Here are the maximum gap near the Fermi level, change in volume per atom and distance to the site's neighbours I got for 12 phosphorus-doped crystals. All values were calculated in the unnamed plane-wave code with PBE+D3(BJ).

```
crystal,crystal structure,defect,max. gap near the Fermi level (eV),change in volume (%),mean distance to neighbours (Å)
Al2SeS,P-6m2,"P-doped, cell of 72 atoms",0.795,-0.38,2.3003
ZrSeS,C2/m,"P-doped, cell of 36 atoms",0.289,-1.01,2.5472
WSeS,P3m1,"P-doped, cell of 36 atoms",0.426,-1.11,2.4276
WMoS4,P-3m1,"P-doped, cell of 48 atoms",0.318,-0.54,2.4150
HfSe2,CdI2 type,"P-doped, cell of 27 atoms",0.204,-1.98,2.5254
HfSeS,P3m1,"P-doped, +1.5% biaxial strain in the (0001) plane, cell of 27 atoms",0.497,-1.41,2.5541
W2SeS3,P3m1,"P-doped, cell of 24 atoms",0.633,-0.81,2.4252
ZrS2,CdI2 type,"P-doped, cell of 27 atoms",0.341,-1.60,2.5825
Bi2Te3,R-3m,"P-doped, cell of 35 atoms",0.294,-1.69,2.7401
GaS,P6_3mc,"P-doped, cell of 48 atoms",1.004,-0.56,2.3040
W4SeS7,P3m1,"P-doped, cell of 48 atoms",0.551,-0.77,2.4105
MoSe2,R3m,"P-doped, −0.75% biaxial strain in the (0001) plane, cell of 36 atoms",0.586,-1.99,2.4160
```

The change in volume per atom ranged from -1.99 % for P-doped MoSe2 up to -0.38 % for P-doped Al2SeS. The distance to the site's neighbours and the change in volume per atom tended to move in opposite directions: where the distance to the site's neighbours was larger, the change in volume per atom was mostly smaller. This did not hold for P-doped ZrSeS compared with P-doped MoSe2. With a larger distance to the site's neighbours of 2.5472 Å against 2.4160 Å, P-doped ZrSeS still had a larger change in volume per atom, -1.01 % against -1.99 %. Another exception was P-doped HfSeS. Its distance to the site's neighbours of 2.5541 Å was larger than the 2.5254 Å of P-doped HfSe2, but its change in volume per atom, -1.41 %, was larger than the -1.98 % of P-doped HfSe2. With almost equal distance to the site's neighbours, 2.4252 Å for P-doped W2SeS3 and 2.4160 Å for P-doped MoSe2, the two still differed clearly in change in volume per atom, -0.81 % against -1.99 %. I split the table into the 9 crystals that contain sulfur and the remainder. The mean change in volume per atom was -0.91 % for the first group and -1.89 % for the second.